## Computed net spin moment per atom and mean nearest-neighbour distance for films with (100) faces

This table collects PBE results for the net spin moment per atom and mean nearest-neighbour distance of 9 films with (100) faces. I performed the calculations with VASP.

| crystal | crystal structure | film | net moment per atom (μB) | mean nearest-neighbour distance (Å) |
|---|---|---|---|---|
| Fe2Ni3(100) | – | 7 Å, Ni at the surface | 1.49 | 2.434 |
| Ni5Pt(100) | Cmmm | 7.2 Å | 0.64 | 2.455 |
| BaFe2P2O8(100) | P-1 | 4.0 Å | 0.62 | 1.704 |
| YCrO3(100) | Pnma | 8.4 Å | 0.60 | 1.998 |
| Ni3Pt2(100) | C2/m | 11.2 Å | 0.60 | 2.565 |
| TaCrO4(100) | Cmmm | 13.0 Å | 0.48 | 1.925 |
| Hf2TiVSi4(100) | – | 7 Å, V at the surface | 0.18 | 2.488 |
| Al2CoNi(100) | I4/mmm | 8.1 Å | 0.03 | 2.443 |
| CeFeSi(100) | P4/nmm | 6.1 Å | 0.01 | 2.448 |

In terms of mean nearest-neighbour distance, Ni3Pt2(100) (2.565 Å) and BaFe2P2O8(100) (1.704 Å) mark the two ends of the set. I find no clear relation between the net spin moment per atom and the mean nearest-neighbour distance in this set.